These are calculated values, not measured ones: band gaps for 12 crystals that contain caesium, computed with LDA using FLEUR MaX-R8.1. A note on structures. These were relaxed with PBEsol before the calculations here. Do not count the mean atomic mass among the results. You can work it out from the formula.

| crystal | structure | mean atomic mass (u) | band gap (eV) |
|---|---|---|---|
| CsVMo2O8 | P-3m1 | 42 | 0.00 |
| CsV2P2 | I4/mmm | 59 | 0.00 |
| CsH | CsCl type | 67 | 2.45 |
| Cs2HgF4 | I4/mmm | 77 | 1.88 |
| Cs2AgBiCl6 | I4/mmm | 80 | 1.51 |
| CsCl | rock salt | 84 | 4.59 |
| Cs2O | R-3m | 94 | 0.82 |
| Cs2InAgBr6 | Fm-3m | 97 | 0.00 |
| CsBr | rock salt | 106 | 4.06 |
| CsAuI2Cl | I4/mmm | 124 | 0.46 |
| Cs2SnI6 | Fm-3m | 127 | 0.00 |
| Cs2Pt | P6_3/mmc | 154 | 1.79 |

In this table, knowing the band gap of a crystal tells you little about its mean atomic mass. The two are not clearly linked.